# Results for crystals that contain iridium: Poisson's ratio and longitudinal speed of sound

For 12 crystals that contain iridium, the table gives the Poisson's ratio and longitudinal speed of sound calculated with PET-OMAD-S in UPET. The column for mean atomic mass is derived from the formula alone.

| crystal | structure | Poisson's ratio | mean atomic mass (u) | longitudinal speed of sound (km/s) |
|---|---|---|---|---|
| GaIr2Bi | P-6m2 | 0.3683 | 165.8 | 3.7 |
| SrIr2 | cubic Laves | 0.3443 | 157.4 | 4.0 |
| CaIr2 | cubic Laves | 0.3286 | 141.5 | 4.4 |
| Sc3AgIr2 | P-3m1 | 0.3510 | 104.5 | 4.4 |
| GaIr | CsCl type | 0.3521 | 131.0 | 4.5 |
| ZrIrSb | half-Heusler | 0.3455 | 135.1 | 4.8 |
| Hf2TiIrSi4 | Pm | 0.3282 | 88.7 | 4.9 |
| Al4CuIr | P4/mmm | 0.3500 | 60.6 | 5.0 |
| TaNbIr6 | Fm-3m | 0.2391 | 178.4 | 5.3 |
| Al3Ir | Pmm2 | 0.3291 | 68.3 | 5.4 |
| V3Ir | Pm-3n | 0.2959 | 86.3 | 5.9 |
| Al3NiIrRu | P4mm | 0.2672 | 72.2 | 6.0 |

Poisson's ratio and longitudinal speed of sound tend to move in opposite directions here: a higher longitudinal speed of sound mostly comes with a lower Poisson's ratio. Compared with CaIr2, Al4CuIr has the higher longitudinal speed of sound (5.0 km/s against 4.4 km/s), yet its Poisson's ratio, at 0.3500 against 0.3286, is higher. Of all entries, GaIr2Bi has the highest Poisson's ratio, at 0.3683, and TaNbIr6 the lowest, at 0.2391.